Germanium-doped crystals: maximum atomic spin moment, substitution energy and maximum gap near the Fermi level

We run r2SCAN calculations in the unnamed code on 11 germanium-doped crystals and collect their maximum atomic spin moment, substitution energy and maximum gap near the Fermi level in the table below.

```json
[
  {"crystal": "Mg2InPN4", "crystal structure": "Pmn2_1", "defect": "Ge-doped, cell of 64 atoms", "max. spin moment of an atom (μB)": 0.117, "substitution energy (eV)": 1.396, "max. gap near the Fermi level (eV)": 1.6},
  {"crystal": "Ba3Nb2O8", "crystal structure": "R-3m", "defect": "Ge-doped, cell of 26 atoms", "max. spin moment of an atom (μB)": 0.350, "substitution energy (eV)": 6.125, "max. gap near the Fermi level (eV)": 5.0},
  {"crystal": "InBiO3", "crystal structure": "R3c", "defect": "Ge-doped, cell of 40 atoms", "max. spin moment of an atom (μB)": 0.191, "substitution energy (eV)": 1.072, "max. gap near the Fermi level (eV)": 1.8},
  {"crystal": "CsPH2O4", "crystal structure": "P2_1/m", "defect": "Ge-doped, cell of 32 atoms", "max. spin moment of an atom (μB)": 0.338, "substitution energy (eV)": 4.766, "max. gap near the Fermi level (eV)": 5.0},
  {"crystal": "V2O5", "crystal structure": "Pmmn", "defect": "Ge-doped, cell of 28 atoms", "max. spin moment of an atom (μB)": 0.783, "substitution energy (eV)": 5.123, "max. gap near the Fermi level (eV)": 1.5},
  {"crystal": "Nb2O5", "crystal structure": "C2/c", "defect": "Ge-doped, cell of 28 atoms", "max. spin moment of an atom (μB)": 0.748, "substitution energy (eV)": 6.554, "max. gap near the Fermi level (eV)": 2.0},
  {"crystal": "Al3GaO6", "crystal structure": "R3", "defect": "Ge-doped, cell of 40 atoms", "max. spin moment of an atom (μB)": 0.217, "substitution energy (eV)": 3.528, "max. gap near the Fermi level (eV)": 3.6},
  {"crystal": "Ca2NCl", "crystal structure": "R-3m", "defect": "Ge-doped, cell of 28 atoms", "max. spin moment of an atom (μB)": 0.321, "substitution energy (eV)": 3.779, "max. gap near the Fermi level (eV)": 1.1},
  {"crystal": "Y2O3", "crystal structure": "C2/m", "defect": "Ge-doped, cell of 45 atoms", "max. spin moment of an atom (μB)": 0.753, "substitution energy (eV)": 10.098, "max. gap near the Fermi level (eV)": 1.8},
  {"crystal": "MgAl2O4", "crystal structure": "spinel", "defect": "Ge-doped, cell of 56 atoms", "max. spin moment of an atom (μB)": 0.292, "substitution energy (eV)": 6.593, "max. gap near the Fermi level (eV)": 3.9},
  {"crystal": "BiPO5", "crystal structure": "Cc", "defect": "Ge-doped, cell of 42 atoms", "max. spin moment of an atom (μB)": 0.124, "substitution energy (eV)": 1.749, "max. gap near the Fermi level (eV)": 1.7}
]
```

The substitution energy runs from 1.072 eV for Ge-doped InBiO3 up to 10.098 eV for Ge-doped Y2O3. Maximum atomic spin moment and substitution energy tend to move together here: a larger maximum atomic spin moment usually comes with a higher substitution energy. Not every pair follows it. Ge-doped V2O5 has a maximum atomic spin moment of 0.783 μB and Ge-doped MgAl2O4 one of 0.292 μB, but the substitution energy of Ge-doped V2O5 is 5.123 eV, which is lower than the 6.593 eV of Ge-doped MgAl2O4. The 3 crystals that contain phosphorus have a mean substitution energy of 2.637 eV, and the others have one of 5.359 eV. The defect energies we give are for neutral defects, with atoms exchanged with the pure elements.